## Density and formation energy of crystals that contain platinum, computed values

For 9 crystals that contain platinum, the density and formation energy given here were obtained from PET-OMAD-S calculations carried out with UPET.

```
crystal   structure  density (g/cm³)  formation energy (eV/atom)
BaPtAs        P2_13              8.9                       -0.96
Ga7Pt3        Im-3m             10.6                       -0.54
Pt2SiGe        Pmma             13.5                       -0.52
In7Pt3        Im-3m             10.9                       -0.44
InPt2Sb      Pmn2_1             13.6                       -0.42
NbPt      CsCl type             14.4                       -0.24
NaInPtPb      F-43m             10.9                       -0.21
CuPt3         P-6m2             18.9                       -0.05
AuPt3          Cmmm             21.0                        0.04
```

The density ranges from 8.9 g/cm³ for BaPtAs up to 21.0 g/cm³ for AuPt3. The density and the formation energy tend to rise together: where the density is higher, the formation energy is mostly higher too. This is not without exceptions. InPt2Sb, whose density of 13.6 g/cm³ is higher than that of NaInPtPb (10.9 g/cm³), has a formation energy of -0.42 eV/atom, which is lower than the -0.21 eV/atom of NaInPtPb.